The table below lists the calculated density of states near the Fermi level, mean nearest-neighbour distance, density and lattice parameter c of 12 crystals with the hcp structure. All values were obtained with SCAN in GPAW.

| crystal | DOS within 0.2 eV of the Fermi level (states/eV per atom) | mean nearest-neighbour distance (Å) | density (g/cm³) | c (Å) |
|---|---|---|---|---|
| Ni | 1.081 | 2.4336 | 9.309 | 4.082 |
| Cu | 0.309 | 2.5175 | 9.248 | 4.157 |
| Os | 0.521 | 2.6372 | 23.435 | 4.248 |
| Pd | 2.174 | 2.7378 | 11.835 | 4.600 |
| Ag | 0.268 | 2.8789 | 10.451 | 4.776 |
| Al | 0.409 | 2.8026 | 2.729 | 4.827 |
| Au | 0.289 | 2.8793 | 18.721 | 4.867 |
| Hf | 0.707 | 3.0938 | 13.668 | 4.991 |
| Sb | 0.640 | 3.2750 | 7.670 | 5.234 |
| Nb | 1.335 | 2.8378 | 8.385 | 5.277 |
| Sn | 0.490 | 3.3078 | 7.342 | 5.310 |
| Tl | 0.404 | 3.3999 | 11.479 | 5.428 |

The largest lattice parameter c in the table belongs to Tl (5.428 Å), and the smallest belongs to Ni (4.082 Å). Crystals with a larger lattice parameter c tend to have a larger mean nearest-neighbour distance as well. The trend does not hold for Nb and Au. Although the lattice parameter c of Nb, 5.277 Å, is larger than that of Au, 4.867 Å, its mean nearest-neighbour distance is smaller, at 2.8378 Å against 2.8793 Å.